# Calculated band gap and effective hole mass for crystals of space group R3m that contain nitrogen

The table below lists the band gap and effective hole mass of 8 crystals of space group R3m that contain nitrogen, all calculated with PBE in SIESTA.

<table>
<tr><th>crystal</th><th>band gap (eV)</th><th>hole mass (mₑ)</th></tr>
<tr><td>HfSiGe4N8</td><td>1.319</td><td>0.8</td></tr>
<tr><td>Sc4AlIn2N7</td><td>0.984</td><td>0.5</td></tr>
<tr><td>YSc3GaN5</td><td>0.344</td><td>0.6</td></tr>
<tr><td>Si4GeSnN8</td><td>2.111</td><td>1.2</td></tr>
<tr><td>ScBN2</td><td>2.558</td><td>2.8</td></tr>
<tr><td>ZrSi4GeN8</td><td>1.238</td><td>0.7</td></tr>
<tr><td>Y2ScInN4</td><td>0.846</td><td>0.4</td></tr>
<tr><td>HfSi4GeN8</td><td>1.342</td><td>0.6</td></tr>
</table>

The largest band gap in the table belongs to ScBN2, at 2.558 eV, while YSc3GaN5 has the smallest, at 0.344 eV. The effective hole mass tends to follow the band gap, being larger for most crystals whose band gap is larger. Sc4AlIn2N7 and YSc3GaN5 go against this tendency: with a band gap of 0.984 eV, Sc4AlIn2N7 exceeds YSc3GaN5 (0.344 eV) in this respect, yet its effective hole mass, 0.5 mₑ, is smaller than that of YSc3GaN5, 0.6 mₑ. As is usual for PBE, the calculated band gaps are likely smaller than measured ones.